**Crystals of three elements and their calculated effective electron mass and minimum direct gap**

Listed below are the effective electron mass and minimum direct gap of 13 crystals of three elements, as calculated in SIESTA with vdW-DF-cx. Prior to these calculations, the crystal structures were relaxed with PBEsol.

| crystal | electron mass (mₑ) | minimum direct gap (eV) |
|---|---|---|
| ZrHf3O8 (I-42m) | 0.823 | 4.390 |
| MnGa2O4 (spinel) | 0.274 | 1.039 |
| SiGe5N8 (Pm) | 0.305 | 2.547 |
| BaLi4P2 (I4_1/amd) | 0.615 | 1.297 |
| ScInN2 (R-3m) | 0.402 | 1.492 |
| Zn8Se3S5 (P3m1) | 0.150 | 1.795 |
| ZrHfO4 (P-4m2) | 0.821 | 4.299 |
| Li4ZrO4 (Cmcm) | 0.702 | 4.724 |
| MgZnSe2 (P6_3mc) | 0.135 | 1.868 |
| ZrHfO4 (Pmmn) | 0.910 | 4.152 |
| Li4GeO4 (Cmcm) | 0.564 | 4.273 |
| Zn3Te2Se (P3m1) | 0.101 | 0.853 |
| Al3GaS6 (R-3) | 0.243 | 1.344 |

Among these crystals, the minimum direct gap is largest for Li4ZrO4 (4.724 eV) and smallest for Zn3Te2Se (0.853 eV). Crystals with a larger minimum direct gap tend to have a larger effective electron mass as well, although the relation is not strict. The tendency does not hold for MgZnSe2 and BaLi4P2. The minimum direct gap is 1.868 eV for MgZnSe2 and 1.297 eV for BaLi4P2, but the effective electron mass of MgZnSe2, 0.135 mₑ, is smaller than the 0.615 mₑ of BaLi4P2. The mean minimum direct gap is 4.391 eV for the 4 crystals that contain zirconium and 1.834 eV for those that do not.